**Results for crystals that contain magnesium: Debye temperature and mean nearest-neighbour distance**

This table covers 10 crystals that contain magnesium. Their Debye temperature and mean nearest-neighbour distance come from MACE-MPA-0 calculations run in MACE.

```
crystal    structure  elastic Debye temperature (K)  mean nearest-neighbour distance (Å)
MgZrO3           R-3                         566.06                                2.063
LiMg2InS4      I-42m                         321.77                                2.463
Mg2GeO4        P-3m1                         566.86                                1.872
MgCr4Te8        R-3m                         174.21                                2.744
MgCdSeS         P3m1                         224.67                                2.570
Mg2SiGeO6       C2/m                         665.19                                1.892
Mg2CdSe2S     Cmc2_1                         236.47                                2.532
MgNb2O6         Cmmm                         578.59                                1.979
Mg3ZnO4       P4/mmm                         736.01                                2.128
Li4MgPbO4       C2/m                         417.45                                1.996
```

Where the mean nearest-neighbour distance is larger, the Debye temperature is usually lower. Compare Mg3ZnO4 with Mg2GeO4: the mean nearest-neighbour distance is 2.128 Å against 1.872 Å, while the Debye temperature is 736.01 K against 566.86 K, so Mg3ZnO4 has the higher Debye temperature despite the larger mean nearest-neighbour distance. Of all entries, MgCr4Te8 reaches the largest mean nearest-neighbour distance (2.744 Å) and Mg2GeO4 the smallest (1.872 Å).